**Calculated volume per atom and density across crystals of two elements**

Using PBEsol+D4 in GPAW, we calculated the volume per atom and density of 6 crystals of two elements, and the results are listed below. The mean atomic mass is not a calculated result. It follows directly from the formula.

```
crystal  structure  mean atomic mass (u)  volume per atom (Å³)  density (g/cm³)
MoS2         P-3m1                 53.36                  16.2             5.45
CrSe2    CdI2 type                 69.98                  18.5             6.27
IrSn2     fluorite                143.21                  20.8            11.46
WS2       P6_3/mmc                 82.65                  16.9             8.12
FeSi2       P4/mmm                 37.34                  12.2             5.10
TiAl3         Pmm2                 32.20                  15.6             3.43
```

The table spans volume per atom values from 12.2 Å³ for FeSi2 up to 20.8 Å³ for IrSn2. In most cases, the crystals with a larger volume per atom also show a higher density.

Counterexample: CrSe2, volume per atom 18.5 Å³, density 6.27 g/cm³, against WS2, volume per atom 16.9 Å³, density 8.12 g/cm³. The volume per atom is larger for CrSe2, the density lower. For reference, density equals mean atomic mass over volume per atom. Taking u and Å³ as units, a factor of 1.6605 turns the ratio into g/cm³.